## Calculated work function and density of states near the Fermi level for sheets that contain tellurium

Using SIESTA 5.4.2 with LDA, we calculated the work function and density of states near the Fermi level for 19 sheets that contain tellurium. The table shows what came out. The calculations start from structures that had already been relaxed with PBE+D3(BJ).

\begin{tabular}{lrrr}
\hline
crystal & form & work function (eV) & DOS within 0.2 eV of the Fermi level (states/eV per atom) \\
\hline
ZrTeSe & single layer & 5.13 & 0.258 \\
ZrHfTe2S2 & 2 layers & 4.99 & 0.207 \\
In2Te3 & single layer & 5.45 & 0.411 \\
HfTeS & single layer & 5.14 & 0.231 \\
TaGaTe4 & single layer & 5.05 & 0.398 \\
WMoTe4 & 4 layers & 4.62 & 0.267 \\
W4Te7Se & 2 layers & 4.56 & 0.223 \\
HfTeSe & 2 layers & 5.20 & 0.217 \\
HfTe2 & single layer & 4.97 & 0.289 \\
WMoTe2S2 & single layer & 5.14 & 0.342 \\
WTe2 & single layer & 4.61 & 0.176 \\
Ge2P2Te & 2 layers & 5.09 & 0.398 \\
ZrHf2TeS5 & single layer & 5.28 & 0.122 \\
Sc2Te2Se & 3 layers & 5.32 & 0.119 \\
SiTe2 & parallel, Te over a deeper Te & 4.90 & 0.445 \\
NbSbTe4 & 2 layers & 4.68 & 0.535 \\
HfVTe4 & 2 layers & 5.03 & 0.569 \\
TaTe2 & 2 layers & 5.20 & 0.903 \\
Hf3Te2Se3S & single layer & 5.28 & 0.163 \\
\hline
\end{tabular}

For these crystals, the density of states near the Fermi level and the work function seem to vary independently of each other. The highest density of states near the Fermi level belongs to TaTe2 (0.903 states/eV per atom). The lowest density of states near the Fermi level belongs to Sc2Te2Se (0.119 states/eV per atom).